Crystals that contain copper: mean nearest-neighbour distance and density

For this exercise I calculated the mean nearest-neighbour distance and density of 10 crystals that contain copper with GAM, running VASP 6.6.1, and collected the results in the table below. I did not calculate the mean atomic mass. It comes directly from the chemical formula.

| crystal | mean nearest-neighbour distance (Å) | density (g/cm³) | mean atomic mass (u) |
|---|---|---|---|
| CuRuMo2 (Cmmm) | 2.70 | 10.295 | 89.13 |
| Ti2CuRu (P4/mmm) | 2.67 | 7.336 | 65.09 |
| TiCu (P4/nmm) | 2.63 | 6.248 | 55.71 |
| Sr2NiCuSb2 (P-6m2) | 2.89 | 5.495 | 90.17 |
| CaCuSb (P6_3/mmc) | 2.87 | 5.118 | 75.13 |
| Sr2NiCuP2 (P-6m2) | 2.61 | 4.813 | 59.90 |
| YCuO2 (R-3m) | 1.98 | 4.785 | 46.11 |
| BeCuS2 (P-4m2) | 2.17 | 3.409 | 34.17 |
| AlCuS2 (P6_3/mmc) | 2.23 | 3.373 | 38.66 |
| Be3CuS4 (P-43m) | 2.16 | 2.869 | 27.35 |

Of all entries, Sr2NiCuSb2 has the largest mean nearest-neighbour distance, at 2.89 Å, and YCuO2 the smallest, at 1.98 Å. Crystals with a larger mean nearest-neighbour distance mostly have a higher mean atomic mass as well. There are exceptions, such as BeCuS2 and YCuO2: BeCuS2 has the larger mean nearest-neighbour distance (2.17 Å against 1.98 Å), yet its mean atomic mass is lower (34.17 u against 46.11 u).